# Calculated in-plane Young's modulus and minimum direct gap of sheets that contain oxygen

We calculated the in-plane Young's modulus and minimum direct gap of 10 sheets that contain oxygen with PBE, using VASP. The values are collected below.

| crystal | in-plane Young's modulus (N/m) | minimum direct gap (eV) |
|---|---|---|
| HfO2 | 160.3 | 5.114 |
| La2Se2O | 152.7 | 0.308 |
| PtO2 | 132.1 | 2.129 |
| CaO | 121.3 | 2.485 |
| GaInO2 | 90.3 | 1.458 |
| MgH2O2 | 66.5 | 3.305 |
| ZnH2O2 | 47.8 | 2.319 |
| CaH2O2 | 42.3 | 3.687 |
| CdH2O2 | 34.2 | 2.272 |
| Cu2SO4 | 31.3 | 2.385 |

The minimum direct gap and the in-plane Young's modulus show no clear relation in this table. The 4 crystals that contain hydrogen have a mean in-plane Young's modulus of 47.7 N/m, the others one of 114.7 N/m. At the two ends of the in-plane Young's modulus range are HfO2, with 160.3 N/m, and Cu2SO4, with 31.3 N/m.